All entries in the table come from r2SCAN calculations in the unnamed code and give the change in volume per atom and maximum gap near the Fermi level of 16 point defects in crystals that contain zinc.

```
crystal     crystal structure                      defect  change in volume (%)  max. gap near the Fermi level (eV)
TiZnO3                    R-3  Sb-doped, cell of 40 atoms                 1.525                               3.331
MgZn7O8                  P3m1   P-doped, cell of 48 atoms                 2.446                               0.598
HgZnTe2                   R3m  Au-doped, cell of 28 atoms                -0.042                               0.291
ZnCu2GeS4              Pmn2_1  Si-doped, cell of 32 atoms                -0.814                               1.057
CaZnC2O6                  R-3  Al-doped, cell of 40 atoms                 1.003                               4.354
MgZn3Cd2O6                 C2                      25% Sb                 1.466                               1.185
ZnHgS2                 P6_3mc  Ga-doped, cell of 32 atoms                -0.418                               0.654
Mg3Zn5O8                   Cm  Ag-doped, cell of 32 atoms                 1.898                               1.363
Cu2ZnSnS4                 I-4  Se-doped, cell of 40 atoms                -0.047                               0.710
Zn2TeSe                 P-4m2  As-doped, cell of 32 atoms                -0.346                               1.429
Mg5ZnO6                  Amm2                      10% Li                -1.064                               3.293
BaZnSO                   Cmcm  Sr-doped, cell of 32 atoms                -1.220                               2.729
ZnInAsSe                  R3m  Cd-doped, cell of 28 atoms                 1.434                               0.605
Mg5ZnSe6               P4/mmm  Ga-doped, cell of 48 atoms                 0.404                               0.281
ZnO               zinc blende                    6.25% Pb                 3.641                               1.575
ZnSnAs2                 I-42d  Cd-doped, cell of 32 atoms                 1.479                               0.255
```

No clear trend connects change in volume per atom with maximum gap near the Fermi level in this set. The mean change in volume per atom is -0.625 % among the 4 crystals that contain sulfur and 1.154 % among the rest.